A look at minimum optical phonon frequency and mean nearest-neighbour distance in crystals of space group F-43m

Calculations with PET-OMat-S in UPET give the minimum optical phonon frequency and mean nearest-neighbour distance of 12 crystals of space group F-43m, collected in the table below.

| crystal | min. optical phonon at Γ (cm⁻¹) | mean nearest-neighbour distance (Å) |
|---|---|---|
| SrLaTlWO6 | -146.87 | 2.2200 |
| ZnSO4 | -123.34 | 1.5492 |
| In2NiAg | 50.62 | 2.8899 |
| MnAlPtSn | 79.08 | 2.8315 |
| AgAu2Pd | 95.72 | 2.8210 |
| Li2AuSn | 108.57 | 2.8299 |
| Li2InAg | 116.14 | 2.8550 |
| AlCu2Ag | 130.05 | 2.6292 |
| InNiCu2 | 140.29 | 2.6155 |
| MgTi4CoO8 | 151.24 | 2.0011 |
| MnCoNiGe | 166.91 | 2.4981 |
| TiMnAlPt | 216.80 | 2.6114 |

No clear pattern links mean nearest-neighbour distance and minimum optical phonon frequency among these crystals. In2NiAg tops the list for mean nearest-neighbour distance with 2.8899 Å, while ZnSO4 comes last with 1.5492 Å.

Among the phonon frequencies listed, negative values mark imaginary frequencies, and those indicate that the structure is not stable in its present form.